**Worked example on crystals of space group P2_1/c that contain chlorine: minimum direct gap and lattice parameter b**

The table below listed the minimum direct gap and lattice parameter b of 6 crystals of space group P2_1/c that contain chlorine, all calculated with PBEsol in VASP.

| crystal | minimum direct gap (eV) | b (Å) |
|---|---|---|
| K2SnCl6 | 2.87 | 7.2456 |
| NaAuCl4 | 1.41 | 6.1727 |
| K2TiCl6 | 2.17 | 6.9146 |
| KAuCl4 | 1.38 | 6.3348 |
| K2TeCl6 | 2.91 | 7.5819 |
| RbAuCl4 | 1.43 | 6.5068 |

When the crystals were compared by minimum direct gap and by lattice parameter b, a larger minimum direct gap was mostly matched by a larger lattice parameter b. One exception was NaAuCl4. Its minimum direct gap of 1.41 eV was larger than the 1.38 eV of KAuCl4, but its lattice parameter b of 6.1727 Å was smaller than the 6.3348 Å of KAuCl4. With only one element exchanged for its heavier group partner at each step, the lattice parameter b went up every time: NaAuCl4 6.1727 Å, KAuCl4 6.3348 Å, RbAuCl4 6.5068 Å.